Results for crystals that contain oxygen: formation energy, mean nearest-neighbour distance and density

For 10 crystals that contain oxygen, the table shows the formation energy, mean nearest-neighbour distance and density. These were obtained from SevenNet-l3i5+D3(BJ) calculations in SevenNet. The column with the mean atomic mass is not a computed result. It is derived from the formula.

| crystal | structure | formation energy (eV/atom) | mean nearest-neighbour distance (Å) | density (g/cm³) | mean atomic mass (u) |
|---|---|---|---|---|---|
| Sr4P2O | I4/mmm | −1.6150 | 2.679 | 3.92 | 61 |
| Bi3SbBr4O4 | I4mm | −1.3021 | 2.556 | 7.67 | 94 |
| Ba2SrSn3O9 | P4/mmm | −2.3143 | 2.232 | 6.74 | 57 |
| Mg2ZrHfO6 | P4/mmm | −2.5545 | 2.198 | 5.05 | 41 |
| HfTiO4 | Cmmm | −3.2877 | 1.994 | 6.97 | 48 |
| HfZn2SnO6 | Cm | −2.1335 | 1.974 | 6.99 | 52 |
| Mg2HfTiO6 | Pmm2 | −2.8328 | 1.927 | 4.69 | 37 |
| Al2O3 | R-3 | −3.0318 | 1.852 | 3.76 | 20 |
| LaTaSiGeO8 | I-4m2 | −2.6310 | 1.790 | 6.19 | 46 |
| LiAsO3 | R-3c | −1.3807 | 1.759 | 3.98 | 26 |

At the top of the range in mean nearest-neighbour distance stands Sr4P2O, with 2.679 Å. At the bottom stands LiAsO3, with 1.759 Å. The mean nearest-neighbour distance and the mean atomic mass tend to rise together. Where the mean nearest-neighbour distance is larger, the mean atomic mass is mostly higher too. Compare Mg2ZrHfO6 with HfZn2SnO6. The mean nearest-neighbour distance is larger for Mg2ZrHfO6 (2.198 Å) than for HfZn2SnO6 (1.974 Å). Still, the mean atomic mass of Mg2ZrHfO6 is lower, at 41 u against 52 u.